## Table of density, volume per atom, density of states near the Fermi level and band gap for crystals that contain lead

The density, volume per atom, density of states near the Fermi level and band gap of 14 crystals that contain lead were calculated with rVV10, using the unnamed code, and are collected in the table.

| crystal | density (g/cm³) | volume per atom (Å³) | DOS within 0.2 eV of the Fermi level (states/eV per atom) | band gap (eV) |
|---|---|---|---|---|
| Ti2Pb2Te5 (P-3m1) | 7.031 | 30.1 | 0.662 | 0.000 |
| CoHgPb2O4 (P4/mmm) | 8.960 | 17.1 | 0.565 | 0.000 |
| Ge2Pb3 (R-3m) | 8.984 | 28.3 | 0.526 | 0.000 |
| CoPbH3 (Cmcm) | 7.623 | 11.7 | 0.468 | 0.000 |
| TiRuPb2O6 (P4/mmm) | 8.632 | 12.7 | 0.354 | 0.000 |
| Ti2PbBiO6 (R3) | 6.659 | 15.2 | 0.329 | 0.000 |
| Cr2Pb2Te5 (P-3m1) | 7.162 | 29.8 | 0.297 | 0.000 |
| Si2Pb2Te3Se3 (Cm) | 6.183 | 29.3 | 0.296 | 0.000 |
| GeSnPb3C3 (P3m1) | 7.942 | 22.2 | 0.226 | 0.000 |
| AgPbSeBr (P4/nmm) | 5.238 | 37.6 | 0.219 | 0.000 |
| CdPbSe2 (P4mm) | 6.846 | 29.0 | 0.181 | 0.000 |
| GePbSe2 (P-6m2) | 5.274 | 34.5 | 0.181 | 0.000 |
| Si3Ge2PbC2 (P3m1) | 5.575 | 17.2 | 0.173 | 0.000 |
| CdPbS2 (P4/mmm) | 6.534 | 24.4 | 0.145 | 0.000 |

On the whole, the density of states near the Fermi level is higher where the density is higher. Compare TiRuPb2O6 with Ti2Pb2Te5: the density is 8.632 g/cm³ and 7.031 g/cm³ respectively, so TiRuPb2O6 has the higher density, yet its density of states near the Fermi level is lower (0.354 states/eV per atom against 0.662 states/eV per atom).

Ge2Pb3 has the highest density in the table (8.984 g/cm³) and AgPbSeBr the lowest (5.238 g/cm³). Averaged over the 4 crystals that contain selenium, the density is 5.885 g/cm³, against 7.510 g/cm³ for the rest.